Crystals that contain oxygen: mean nearest-neighbour distance, band gap, formation energy and density

We calculated the mean nearest-neighbour distance, band gap, formation energy and density of 10 crystals that contain oxygen. The method was PBEsol. The calculations ran in Quantum ESPRESSO.

| crystal | structure | mean nearest-neighbour distance (Å) | band gap (eV) | formation energy (eV/atom) | density (g/cm³) |
|---|---|---|---|---|---|
| ScNiO3 | P4mm | 1.900 | 0.000 | -1.90 | 4.81 |
| NaTa2O6 | Fd-3m | 2.110 | 0.000 | -2.42 | 5.60 |
| ZnCu2SnO4 | I-4 | 2.000 | 0.000 | -0.94 | 6.11 |
| NaLaO2 | R-3m | 2.475 | 3.915 | -2.68 | 5.05 |
| Ca2PtRhO6 | C2/m | 2.061 | 0.000 | -1.74 | 7.08 |
| Zr2HfO6 | P-3m1 | 2.179 | 3.408 | -3.53 | 7.87 |
| Zn5CuO6 | P3m1 | 1.958 | 0.000 | -1.28 | 5.76 |
| TaPO | P2_1/c | 2.172 | 0.000 | -1.46 | 9.06 |
| In6TeO12 | R-3 | 2.037 | 1.128 | -1.51 | 7.12 |
| Ba3SrO8 | Immm | 1.867 | 2.269 | -1.96 | 5.54 |

No crystal in the table has a formation energy above that of ZnCu2SnO4, which is -0.94 eV/atom. No crystal has one below that of Zr2HfO6, which is -3.53 eV/atom. Compare the formation energy with the band gap. Where the formation energy is higher, the band gap tends to be smaller. Not every pair follows the trend. For In6TeO12, the formation energy is -1.51 eV/atom and the band gap is 1.128 eV. For NaTa2O6, they are -2.42 eV/atom and 0.000 eV. So In6TeO12 has the higher formation energy but the larger band gap.